**Crystals of three elements: band gaps**

The following table gives band gaps for 8 crystals of three elements. These are calculated values, obtained with the unnamed code at the HISS+SOC level. The geometries used here are those obtained from an earlier relaxation with rVV10. The mean atomic mass is not a calculated result: it follows directly from the chemical formula.

```
crystal   structure  mean atomic mass (u)  band gap (eV)
GePb3Se4         Pm                126.26          0.396
GePbSe2         R3m                109.44          0.609
HfIn2Se3     P2_1/m                107.51          0.672
Ga4Te3Se         Pm                 92.58          0.883
Ga2TeSe          Pm                 86.50          1.161
H3CBr        P2_1/c                 18.99          6.220
H3CCl        P2_1/c                 10.10          7.685
H3CF         P2_1/c                  6.81          9.933
```

Ranked by band gap, the crystals fall in exactly the reverse order to that by mean atomic mass. The band gap decreases steadily down the group: H3CF 9.933 eV, H3CCl 7.685 eV, H3CBr 6.220 eV.